### Transverse speed of sound and volume per atom for a set of crystals that contain aluminium

Calculated transverse speed of sound and volume per atom are tabulated for 11 crystals that contain aluminium. Calculations were done with SevenNet-0 in SevenNet. The mean atomic mass is not a calculated result. It follows from the formula.

\begin{tabular}{lrrrr}
\hline
crystal & structure & transverse speed of sound (km/s) & mean atomic mass (u) & volume per atom (Å³) \\
\hline
AlAuO2 & R-3m & 2.5 & 64.0 & 11.522 \\
LaLu5Al2O12 & Cm & 2.7 & 63.0 & 12.913 \\
NaLiAl2Si4O12 & C2 & 4.8 & 19.4 & 10.267 \\
Al2SnPbO6 & R3 & 3.1 & 47.6 & 11.262 \\
AlFe & CsCl type & 4.0 & 41.4 & 11.827 \\
Al2B3Sb5 & Imm2 & 2.3 & 69.5 & 22.148 \\
Al2Fe5 & R-3m & 2.8 & 47.6 & 11.974 \\
AlGa2InO6 & R3 & 3.6 & 37.7 & 10.413 \\
Al2SbP & P-4m2 & 2.7 & 51.7 & 24.769 \\
Al2In3As4P & Imm2 & 2.3 & 72.9 & 26.294 \\
AlCuTe2 & P3m1 & 1.7 & 86.4 & 28.026 \\
\hline
\end{tabular}

Where the transverse speed of sound is higher, the mean atomic mass is usually lower. Compare AlFe (transverse speed of sound 4.0 km/s, mean atomic mass 41.4 u) with AlGa2InO6 (transverse speed of sound 3.6 km/s, mean atomic mass 37.7 u). AlFe has the higher transverse speed of sound, yet the higher mean atomic mass. Of all entries, NaLiAl2Si4O12 has the highest transverse speed of sound (4.8 km/s) and AlCuTe2 the lowest (1.7 km/s).